Summary of lattice parameter c, lattice parameter b and mean nearest-neighbour distance across crystals of space group Cccm that contain gold

The table lists lattice parameter c, lattice parameter b and mean nearest-neighbour distance for 7 crystals of space group Cccm that contain gold, calculated with PBEsol in VASP.

| crystal | c (Å) | b (Å) | mean nearest-neighbour distance (Å) |
|---|---|---|---|
| In3Ni2Au | 8.950 | 9.43 | 2.6535 |
| Al4AgAu | 8.856 | 8.69 | 2.6563 |
| LiAl4Au | 8.753 | 8.90 | 2.5990 |
| Al4AuPt | 8.710 | 8.71 | 2.6379 |
| Al4AuPd | 8.683 | 8.72 | 2.6353 |
| Al4CuAu | 8.627 | 8.75 | 2.5870 |
| Al4NiAu | 8.479 | 8.65 | 2.5475 |

Crystals with a larger mean nearest-neighbour distance mostly have a larger lattice parameter c. The comparison between Al4AgAu and In3Ni2Au breaks the pattern. The mean nearest-neighbour distance is 2.6563 Å for Al4AgAu and 2.6535 Å for In3Ni2Au, but the lattice parameter c of Al4AgAu, 8.856 Å, is smaller than the 8.950 Å found for In3Ni2Au. In3Ni2Au has the largest lattice parameter c (8.950 Å), Al4NiAu the smallest (8.479 Å).